# Fermi velocity, density and volume per atom of crystals of the CsCl type that contain bismuth

The numbers in this table are calculated, not measured: Fermi velocity, density and volume per atom for 6 crystals of the CsCl type that contain bismuth, from r2SCAN runs in VASP. For the mean atomic mass, the formula is all we need, so it isn't a result of the calculations.

```
crystal  mean Fermi velocity (×10⁵ m/s)  density (g/cm³)  volume per atom (Å³)  mean atomic mass (u)
PdBi                               10.7            12.33                  21.2                157.70
GaBi                               12.3             9.17                  25.2                139.35
TlBi                               11.4            11.10                  30.9                206.68
BiSb                               13.2             9.38                  29.3                165.37
LiBi                               15.0             7.71                  23.3                107.96
SnBi                               13.3             9.34                  29.1                163.84
```

The volume per atom runs from 21.2 Å³ for PdBi up to 30.9 Å³ for TlBi. There is a general tendency for a higher mean atomic mass to come with a larger volume per atom. PdBi and GaBi don't fit this. The mean atomic mass of PdBi is higher (157.70 u vs. 139.35 u), but its volume per atom of 21.2 Å³ is smaller than the 25.2 Å³ of GaBi.